We calculated the lattice parameter b, band gap and lattice parameter a of 6 crystals of space group Fmm2 that contain nitrogen with PBEsol. The calculations were run in GPAW 26.7.0. The results are in the table.

<table>
<tr><th>crystal</th><th>b (Å)</th><th>band gap (eV)</th><th>a (Å)</th></tr>
<tr><td>Na4PC4N3</td><td>10.93</td><td>3.1</td><td>7.671</td></tr>
<tr><td>Na4P3C4N</td><td>10.54</td><td>2.4</td><td>8.326</td></tr>
<tr><td>Rb2Ti2Au2PN3</td><td>8.80</td><td>0.9</td><td>6.517</td></tr>
<tr><td>Rb2Ti2Cu2PN3</td><td>7.35</td><td>0.6</td><td>7.332</td></tr>
<tr><td>Rb2Ti2Ag2PN3</td><td>7.71</td><td>0.4</td><td>7.645</td></tr>
<tr><td>TaNb7N8</td><td>11.42</td><td>0.0</td><td>5.858</td></tr>
</table>

The lattice parameter a and the band gap tend to rise together. A crystal with a larger lattice parameter a usually has a larger band gap too. Rb2Ti2Ag2PN3 does not fit the trend when compared with Rb2Ti2Au2PN3. It has the larger lattice parameter a of the two (7.645 Å and 6.517 Å). However, its band gap is smaller (0.4 eV and 0.9 eV). Na4PC4N3 has the largest band gap in the table, at 3.1 eV. TaNb7N8 has the smallest band gap, at 0.0 eV.